# Point defects in crystals that contain osmium and their calculated maximum shift of a host atom, defect formation energy and outward shift of the neighbours

Calculated values of the maximum shift of a host atom, defect formation energy and outward shift of the neighbours are reported here for 6 point defects in crystals that contain osmium. All calculations used SevenNet-0 as implemented in SevenNet.

| crystal | crystal structure | defect | max. shift of a host atom (Å) | defect formation energy (eV) | mean outward shift of neighbours (Å) |
|---|---|---|---|---|---|
| CsOs2O6 | Fd-3m | Os vacancy, cell of 35 atoms | 0.2 | 3.4 | 0.1 |
| Os3Sn15O14 | Cm | Sn vacancy (site 5 of 11), cell of 31 atoms | 0.5 | 2.9 | 0.3 |
| RuOsAs4 | P2/m | As vacancy (next to 1 As, 1 Os and 2 Ru), cell of 23 atoms | 0.2 | 2.0 | 0.1 |
| ZrOs2 | P6_3/mmc | Zr-on-Os antisite (6-fold site), cell of 36 atoms | 0.1 | 1.7 | 0.1 |
| Nb3Os | Pm-3n | Os-on-Nb antisite, cell of 32 atoms | 0.0 | 1.2 | 0.0 |
| OsMo3 | Pm-3n | Os-on-Mo antisite, cell of 32 atoms | 0.0 | 0.9 | 0.0 |

The defect formation energy ranges from 0.9 eV for the Os-on-Mo antisite in OsMo3 to 3.4 eV for the Os vacancy in CsOs2O6. In general, the defect formation energy is higher where the maximum shift of a host atom is larger, although the trend is not strict. The tendency does not hold for the Sn vacancy in Os3Sn15O14 compared with the Os vacancy in CsOs2O6. Although the maximum shift of a host atom of the Sn vacancy in Os3Sn15O14 is larger, 0.5 Å as opposed to 0.2 Å, its defect formation energy of 2.9 eV is lower than the 3.4 eV of the Os vacancy in CsOs2O6.

Only neutral defects are treated here, and the energies assume exchange of atoms with the pure elements.